# Crystals of two elements compared by minimum direct gaps

For 9 crystals of two elements, the following table gives the minimum direct gaps as calculated with B3LYP in Quantum ESPRESSO. For the geometry, we relied on structures that had already been relaxed with PBEsol. The mean atomic mass is included for reference and follows from the formula alone.

```
crystal          minimum direct gap (eV)  mean atomic mass (u)
SrO (rock salt)                    5.311                    52
ZrO2 (rutile)                      5.561                    41
ZrO2 (P2_1/c)                      5.580                    41
CaO (rock salt)                    6.068                    28
ZrO2 (P4_2/nmc)                    6.083                    41
Si3N4 (I-43d)                      6.312                    20
Si3N4 (P6_3/m)                     6.577                    20
BeCl2 (P3_121)                     8.509                    27
BeF2 (P3_121)                     11.055                    16
```

The minimum direct gap ranges from 5.311 eV for SrO up to 11.055 eV for BeF2. As a rule of thumb, the mean atomic mass tends to be lower where the minimum direct gap is larger. There are exceptions. Not every crystal fits, though. BeCl2 has a larger minimum direct gap than Si3N4 (I-43d) (8.509 eV against 6.312 eV), yet a higher mean atomic mass (27 u against 20 u). If we split the table, the 5 crystals that contain oxygen come to a mean minimum direct gap of 5.721 eV, against 8.113 eV for all others.